### Crystals of space group P3m1 that contain selenium: lattice parameter a and effective electron mass

For 7 crystals of space group P3m1 that contain selenium, the table gives the lattice parameter a and effective electron mass. The calculations used rev-vdW-DF2 as implemented in VASP.

| crystal | a (Å) | electron mass (mₑ) |
|---|---|---|
| WMoSeS3 | 3.201 | 0.56 |
| W3MoSe7S | 3.285 | 0.53 |
| HfSeS | 3.673 | 0.51 |
| Mo2Te3Se | 3.475 | 0.51 |
| W2Te3Se | 3.476 | 0.44 |
| Ge3Te2Se | 4.132 | 0.30 |
| Ga2TeSe | 3.963 | 0.10 |

There is a tendency for the lattice parameter a to decrease as the effective electron mass increases. For HfSeS and W2Te3Se the order is not as expected. HfSeS has a larger effective electron mass (0.51 mₑ against 0.44 mₑ) and a larger lattice parameter a (3.673 Å against 3.476 Å). Crystals that contain molybdenum (3 of them) have a mean lattice parameter a of 3.320 Å, compared with 3.811 Å for the others. The largest lattice parameter a in the table is that of Ge3Te2Se, 4.132 Å. The smallest is that of WMoSeS3, 3.201 Å.